Calculated bulk modulus, formation energy and elastic constant C44 of crystals of three elements

The bulk modulus, formation energy and elastic constant C44 of 7 crystals of three elements were computed with the unnamed code, using r2SCAN, and are shown in the following table. Mind that the mean atomic mass is not calculated here. It is fixed by the chemical formula.

```
crystal            bulk modulus (GPa)  formation energy (eV/atom)  C44 (GPa)  mean atomic mass (u)
TaPbS2 (P6_3/mmc)                78.5                       −1.03       7.65                113.07
ZrSiO4 (F-43m)                  110.5                       −3.20      27.62                 30.55
AgNbO3 (Fd-3m)                  133.6                       −2.01      69.84                 49.75
ScNbB4 (P6/mmm)                 243.5                       −0.95     247.16                 30.18
NiAgIr2 (P4/mmm)                246.8                        0.45     110.34                137.75
Hf3NbC4 (Pm-3m)                 262.9                       −1.04     197.73                 84.55
Ta3VN4 (P-6m2)                  351.0                       −1.30     240.32                 81.23
```

Crystals with a higher elastic constant C44 mostly have a higher bulk modulus as well. The tendency does not hold for ScNbB4 and Hf3NbC4. With 247.16 GPa against 197.73 GPa, ScNbB4 has the higher elastic constant C44, but with 243.5 GPa against 262.9 GPa, its bulk modulus is lower. The bulk modulus ranges from 78.5 GPa for TaPbS2 to 351.0 GPa for Ta3VN4.